The table gives the density and volume per atom of 18 elemental crystals, all of which I computed at the LDA level using VASP.

<table>
<tr><th>crystal</th><th>structure</th><th>density (g/cm³)</th><th>volume per atom (Å³)</th></tr>
<tr><td>Li</td><td>R-3m</td><td>0.6</td><td>18.9</td></tr>
<tr><td>Na</td><td>P6/mmm</td><td>1.1</td><td>33.5</td></tr>
<tr><td>Be</td><td>Pm-3n</td><td>1.9</td><td>7.7</td></tr>
<tr><td>Be</td><td>P6/mmm</td><td>1.9</td><td>7.7</td></tr>
<tr><td>Si</td><td>Pm-3n</td><td>3.3</td><td>14.3</td></tr>
<tr><td>Ti</td><td>P-1</td><td>5.0</td><td>15.9</td></tr>
<tr><td>I</td><td>Cmce</td><td>5.7</td><td>37.0</td></tr>
<tr><td>V</td><td>Pm-3m</td><td>6.2</td><td>13.5</td></tr>
<tr><td>As</td><td>Pm-3m</td><td>6.5</td><td>19.1</td></tr>
<tr><td>V</td><td>P6/mmm</td><td>6.6</td><td>12.8</td></tr>
<tr><td>La</td><td>Pm-3m</td><td>7.3</td><td>31.4</td></tr>
<tr><td>Cu</td><td>Pm-3m</td><td>8.3</td><td>12.7</td></tr>
<tr><td>Pd</td><td>P6/mmm</td><td>12.2</td><td>14.5</td></tr>
<tr><td>Hf</td><td>hcp</td><td>14.2</td><td>20.9</td></tr>
<tr><td>Hf</td><td>fcc</td><td>14.2</td><td>20.8</td></tr>
<tr><td>Ta</td><td>P-42_1m</td><td>17.0</td><td>17.7</td></tr>
<tr><td>Os</td><td>Pm-3m</td><td>19.8</td><td>16.0</td></tr>
<tr><td>Ir</td><td>I4/mmm</td><td>22.6</td><td>14.1</td></tr>
</table>

In these data, knowing the volume per atom of a crystal says little about its density. To convert, I use the relation that density equals mean atomic mass over volume per atom. For masses in u and volumes in Å³, the factor 1.6605 gives the result in g/cm³. For Si and Pd, the densities (3.3 g/cm³ and 12.2 g/cm³) differ clearly, although the volumes per atom (14.3 Å³ and 14.5 Å³) are nearly the same.